**Crystals that contain oxygen: band gap on the k-point mesh and maximum atomic spin moment**

Calculations with r2SCAN in VASP 6.6.1 give the band gap on the k-point mesh and maximum atomic spin moment for the 12 crystals that contain oxygen in the table below. The atomic positions and cell shapes come from an earlier relaxation with PBE+U. A gap below 0.1 eV counts as zero. The mean atomic mass column is read off the formula of each crystal and was not calculated.

```
crystal     structure  gap on the k-point mesh (eV)  max. spin moment of an atom (μB)  mean atomic mass (u)
Sr3V2ZnO9       P-3m1                          1.50                               0.0                    38
Cs4K2Ni2O5       C2/m                          1.09                               1.4                    62
Ba3NiP2O9    P6_3/mmc                          1.57                               1.7                    45
VIn6Ge2O9      I4/mmm                          0.00                               2.4                    57
Ca2Co3O5         C2/m                          0.63                               2.5                    34
LiCo2C2O7          Cc                          0.73                               2.9                    22
CrGeO3            P-1                          1.06                               3.6                    35
KFeP3O9            R3                          0.99                               3.7                    24
Mn2CoCu3O6       C2/m                          0.00                               3.8                    38
Na2Mn3RuO8     P6_3mc                          0.00                               3.9                    31
Li3TiFe4O8        P-1                          0.00                               3.9                    26
MnTl2SiO5      P4/nmm                          0.00                               4.5                    64
```

Averaged over the 3 crystals that contain manganese, the band gap on the k-point mesh is 0.00 eV, compared with 0.84 eV for the remaining crystals. On the whole, the maximum atomic spin moment is smaller where the band gap on the k-point mesh is larger, although this is a tendency and not a strict rule. One exception: KFeP3O9 has a larger band gap on the k-point mesh than VIn6Ge2O9 (0.99 eV against 0.00 eV), while its maximum atomic spin moment is larger (3.7 μB against 2.4 μB).